Calculated density and mean nearest-neighbour distance for crystals that contain boron

The density and mean nearest-neighbour distance of 13 crystals that contain boron were computed in UPET at the PET-OMat-S level and are listed here. No calculation enters the mean atomic mass, which the formula alone fixes.

| crystal | density (g/cm³) | mean nearest-neighbour distance (Å) | mean atomic mass (u) |
|---|---|---|---|
| Re3B (Cmcm) | 18.78 | 2.249 | 142 |
| DyIr3B2 (P6/mmm) | 15.55 | 2.375 | 127 |
| W2B (I4/mcm) | 16.85 | 2.391 | 126 |
| GaBSb2 (P3m1) | 5.64 | 2.409 | 81 |
| GaBSbP (I2_12_12_1) | 5.01 | 2.201 | 58 |
| InBAsP (P3m1) | 4.85 | 2.161 | 58 |
| Co2NiPtB4 (Pm) | 9.98 | 1.979 | 52 |
| AlB5As6 (Pm) | 4.74 | 2.112 | 44 |
| AlGaBP3 (C222_1) | 3.20 | 2.136 | 33 |
| InB5P6 (Cm) | 3.56 | 2.009 | 30 |
| Sc2BN3 (P-3m1) | 4.17 | 2.086 | 24 |
| Li3CuB4C4 (P2/m) | 3.05 | 1.795 | 15 |
| AlB5N6 (P3m1) | 3.40 | 1.582 | 14 |

In most pairs, the crystal with the larger mean nearest-neighbour distance also has the higher mean atomic mass. GaBSb2 and Re3B run against this tendency: GaBSb2 has the larger mean nearest-neighbour distance (2.409 Å against 2.249 Å), yet its mean atomic mass is lower, 81 u against 142 u. AlGaBP3 and Co2NiPtB4 form a further exception. The mean nearest-neighbour distance of AlGaBP3, 2.136 Å, is larger than the 1.979 Å of Co2NiPtB4, but its mean atomic mass, 33 u, is lower than the 52 u of Co2NiPtB4. Of all entries, GaBSb2 reaches the largest mean nearest-neighbour distance (2.409 Å) and AlB5N6 the smallest (1.582 Å).